For 18 crystals that contain lead, minimum direct gaps as calculated with LDA using GPAW 26.7.0. Crystal structures relaxed with PBEsol before these calculations. Unlike the other columns, mean atomic mass follows directly from the formula. Not all crystals listed here are necessarily possible to make. Some exist only on paper, and calculations like these do not settle the question.

```
crystal       structure  minimum direct gap (eV)  mean atomic mass (u)
Pb2TeS             R-3m                      0.4                   144
SrHfTiPbO6         Pmm2                      2.8                    62
PbTe          rock salt                      0.6                   167
SiGePb2O8            P3                      1.3                    54
BaZr2PbO6        P4/mmm                      3.4                    62
Pb6Te2Se3S           Pm                      0.3                   147
HfTiPb2O6           R3m                      2.6                    74
SrZrTiPbO6         Pmm2                      2.8                    53
HgPbSeS            P3m1                      0.8                   130
ZrTi2Pb3O9           Cm                      2.5                    64
NbPb2BiO6          Amm2                      1.7                    81
ZnPb3Se2S2         P3m1                      1.4                   114
Cd5PbSe4S2           Cm                      1.2                    96
PbTiO3              R3m                      2.2                    61
Ba3Nb4Pb3S16       C2/m                      1.5                    74
LaNbPb2O6          Amm2                      2.7                    74
Ca3Nb4Pb3S16       C2/m                      1.4                    63
TiSnPb2S6          Amm2                      1.2                    77
```

Minimum direct gap is largest for BaZr2PbO6 (3.4 eV) and smallest for Pb6Te2Se3S (0.3 eV). Mostly, a crystal with a higher mean atomic mass has a smaller minimum direct gap. HfTiPb2O6 and SiGePb2O8 go against this. HfTiPb2O6 has the higher mean atomic mass (74 u against 54 u) but a larger minimum direct gap (2.6 eV against 1.3 eV). The mean atomic mass of SiGePb2O8 (54 u) is close to that of SrZrTiPbO6 (53 u), while their minimum direct gap differs clearly, 1.3 eV against 2.8 eV. For the 3 crystals that contain tellurium, the mean minimum direct gap is 0.4 eV, compared with 2.0 eV for the rest.